## Defect formation energy, gap between filled and empty levels and maximum shift of a host atom of point defects in crystals that contain oxygen

For this part of the report, 6 point defects in crystals that contain oxygen were calculated with PBEsol in VASP, and their defect formation energy, gap between filled and empty levels and maximum shift of a host atom are given in the table.

```
crystal    crystal structure                                             defect  defect formation energy (eV)  gap between filled and empty levels (eV)  max. shift of a host atom (Å)
HfSn3O8                 Pmmm         Sn vacancy (site 3 of 3), cell of 23 atoms                         12.63                                       0.0                           0.11
SrTiO3      cubic perovskite                   H interstitial, cell of 41 atoms                          3.22                                       0.3                           0.18
MgIr2O4               spinel                       Mg vacancy, cell of 27 atoms                          3.20                                       0.0                           0.20
Zr2HfSiO8                I-4  Si-on-Zr antisite (4-fold site), cell of 24 atoms                          3.07                                       4.0                           0.34
ZrHf2TiO8              P-42m                  Ti interstitial, cell of 25 atoms                          1.36                                       0.7                           0.12
SrBi2O6                P-31m                  Bi interstitial, cell of 28 atoms                         -0.58                                       0.0                           2.05
```

The highest defect formation energy in the table was found for the Sn vacancy in HfSn3O8, at 12.63 eV, while the lowest defect formation energy was that of the Bi interstitial in SrBi2O6, at -0.58 eV. I found that a larger maximum shift of a host atom usually went together with a lower defect formation energy. The trend was broken by the Mg vacancy in MgIr2O4 and the Ti interstitial in ZrHf2TiO8: although the maximum shift of a host atom of the Mg vacancy in MgIr2O4 (0.20 Å) was larger than that of the Ti interstitial in ZrHf2TiO8 (0.12 Å), its defect formation energy (3.20 eV) was higher than that of the Ti interstitial in ZrHf2TiO8 (1.36 eV).

All defects were treated as neutral. Their energies referred to atoms exchanged with the pure elements.